**Table of change in volume per atom and distance to the site's neighbours for point defects in crystals that contain nitrogen**

This table holds the change in volume per atom and distance to the site's neighbours that I calculated for 14 point defects in crystals that contain nitrogen. The calculations were done with PET-OMat-S in UPET.

```
crystal,crystal structure,defect,change in volume (%),mean distance to neighbours (Å)
Al3B4N7,R3m,4.76% C,0.777,1.768
ZrHf5N6,P-6m2,5.56% B,1.044,2.305
Si2Ge3SnN8,Imm2,"Al-doped, cell of 28 atoms",1.273,2.013
Al2GaN3,Cmc2_1,"Pb-doped, cell of 24 atoms",4.669,2.222
ZnGeN2,P3m1,11.1% Al,-0.379,1.903
TaNb4N5,P-6m2,"S-doped, cell of 40 atoms",2.107,2.365
TaN,P6_3/mmc,25% S,10.043,2.529
Zr2Ti2C3N,R3m,25% Nb,1.172,2.261
InN,zinc blende,"Fe-doped, cell of 32 atoms",-1.591,2.012
KLiSnN2,P-4m2,"Ga-doped, cell of 30 atoms",-1.822,2.037
ScAlIn3N5,R3m,"O-doped, cell of 30 atoms",0.772,2.212
Hf4CN3,R-3m,16.7% B,2.414,2.356
TaMoN2,P-3m1,25% C,1.790,2.214
Ti2N,I4_1/amd,25% C,1.366,2.094
```

On the whole, a larger change in volume per atom goes with a larger distance to the site's neighbours in this table. An exception is Al3B4N7 with 4.76% C: its change in volume per atom (0.777 %) is larger than that of Ga-doped KLiSnN2 (-1.822 %), yet its distance to the site's neighbours (1.768 Å) is smaller than that of Ga-doped KLiSnN2 (2.037 Å). I find the largest change in volume per atom for TaN with 25% S (10.043 %) and the smallest for Ga-doped KLiSnN2 (-1.822 %). Averaged over the 3 crystals that contain tantalum, the change in volume per atom is 4.647 %, against 0.881 % for the remaining ones.